Listed below are the density, lattice parameter b and lattice parameter a of 6 crystals of space group P2 that contain oxygen. All values were obtained from calculations with PET-OMAD-S+D3(BJ) in UPET 0.3.1.

```
crystal   density (g/cm³)  b (Å)  a (Å)
InCuW2O8              8.2  5.764   4.76
NaInW2O8              7.3  5.802   4.92
HfTi3O8               6.0  5.493   4.62
HfGePbO6              4.8  6.448   5.73
SnSiO4                4.4  5.036   5.75
ZrGePbO6              4.0  6.462   5.73
```

Crystals with a larger lattice parameter a mostly have a lower density. InCuW2O8 and HfTi3O8 run against this tendency. Although InCuW2O8 has the larger lattice parameter a (4.76 Å, compared with 4.62 Å for HfTi3O8), its density of 8.2 g/cm³ is higher than the 6.0 g/cm³ of HfTi3O8.